Work function and density of states near the Fermi level of films with (010) faces

The table below lists the work function and density of states near the Fermi level of 12 films with (010) faces, all calculated with PBEsol in SIESTA. The geometries were taken from an earlier relaxation with LDA.

| crystal | crystal structure | film | work function (eV) | DOS within 0.2 eV of the Fermi level (states/eV per atom) |
|---|---|---|---|---|
| Li3AlCoNiO6(010) | – | 8 Å, Ni at the surface | 4.8 | 0.3 |
| ZrTiSi4(010) | Pmmn | 7.2 Å | 4.3 | 0.4 |
| InSb(010) | Pmmn | 11.7 Å | 4.3 | 0.4 |
| LiMg2Sn(010) | Cm | 5.0 Å | 3.1 | 0.5 |
| CaHfPt2(010) | Amm2 | 5.1 Å | 3.3 | 0.6 |
| PdPTe(010) | Cm | 5.4 Å | 4.7 | 0.6 |
| TiNbO4(010) | Cmmm | 6.7 Å | 4.0 | 0.6 |
| TaVF(010) | Cm | 6.1 Å | 3.3 | 0.8 |
| Ti2CoCu(010) | P2_1/m | 6.0 Å | 3.0 | 0.8 |
| ScCoSi(010) | Pnma | 5.9 Å | 3.9 | 0.9 |
| Fe3CoNiPd(010) | Amm2 | 5.3 Å | 4.6 | 1.0 |
| TiMo(010) | Cmmm | 13.8 Å | 4.3 | 1.1 |

Looking at the work function, the values span from 3.0 eV for Ti2CoCu(010) to 4.8 eV for Li3AlCoNiO6(010). In this table the work function and the density of states near the Fermi level show no clear relation to each other.